The table below gives the mean nearest-neighbour distance and density of 20 crystals of space group R3, calculated with PET-OMAD-S in UPET. The mean atomic mass is not a result of the calculations. It follows directly from the formula. Not all of these crystals have necessarily been made. Calculations like these cannot tell, and some exist only on paper.

| crystal | mean atomic mass (u) | mean nearest-neighbour distance (Å) | density (g/cm³) |
|---|---|---|---|
| Hf6W6Bi3Sb | 182.67 | 2.73 | 16.04 |
| Hg6TeSe5 | 143.83 | 2.66 | 8.03 |
| Ta3Nb3AlPt | 130.45 | 2.64 | 12.79 |
| Al3Pd3PtGe | 83.49 | 2.56 | 9.60 |
| Pd4SiGe3 | 83.96 | 2.55 | 9.30 |
| Al7In2Ni6 | 51.38 | 2.44 | 5.96 |
| Al4Ni3Pt | 59.89 | 2.42 | 7.85 |
| Si3Sn | 50.74 | 2.41 | 3.65 |
| Al2Se3 | 58.18 | 2.35 | 3.97 |
| Ba3Al3SiGe2H3 | 55.78 | 2.15 | 4.49 |
| GaIn3O6 | 51.02 | 2.05 | 7.10 |
| AlIn5N6 | 57.09 | 2.04 | 6.52 |
| Sc2GaInO6 | 37.04 | 2.02 | 5.40 |
| Ga2InN3 | 49.38 | 1.98 | 6.45 |
| ScGa2InO6 | 39.52 | 1.97 | 6.06 |
| NaTi2BiO6 | 42.37 | 1.96 | 6.05 |
| ScAlGa2O6 | 30.74 | 1.92 | 5.19 |
| Fe3RuC4 | 39.58 | 1.91 | 7.69 |
| YAl3O6 | 26.58 | 1.91 | 4.58 |
| NaTeH6O6F | 18.11 | 1.21 | 3.19 |

Crystals with a higher mean atomic mass tend to have a larger mean nearest-neighbour distance as well. One exception is AlIn5N6. Its mean atomic mass of 57.09 u is higher than the 50.74 u of Si3Sn, but its mean nearest-neighbour distance, 2.04 Å, is smaller than that of Si3Sn, 2.41 Å.

A further case is Al2Se3 compared with Al7In2Ni6. Although Al2Se3 has the higher mean atomic mass (58.18 u versus 51.38 u), its mean nearest-neighbour distance is smaller, at 2.35 Å versus 2.44 Å. The mean nearest-neighbour distance is largest for Hf6W6Bi3Sb and smallest for NaTeH6O6F, with values of 2.73 Å and 1.21 Å.